### Computed formation energies for crystals of space group R-3m

This brief covers 7 crystals of space group R-3m. Their formation energies, as listed in the table, were calculated with PBE in CP2K. The values of mean atomic mass derive from the composition, not from the calculations.

```
crystal,formation energy (eV/atom),mean atomic mass (u)
K5AuSb2,-0.4862,79
Cs5AuSb2,-0.4279,138
Rb5AuSb2,-0.4259,108
Na5AuSb2,-0.4056,69
CdPbTe2,-0.3534,144
NbW4,-0.0522,166
Zn2Co3Ni3C2,-0.0303,51
```

Comparing formation energy with mean atomic mass across the table reveals no clear trend. In the series Na5AuSb2 −0.4056 eV/atom, K5AuSb2 −0.4862 eV/atom, Rb5AuSb2 −0.4259 eV/atom, Cs5AuSb2 −0.4279 eV/atom, where one element moves down its group, the formation energy does not change in one direction throughout.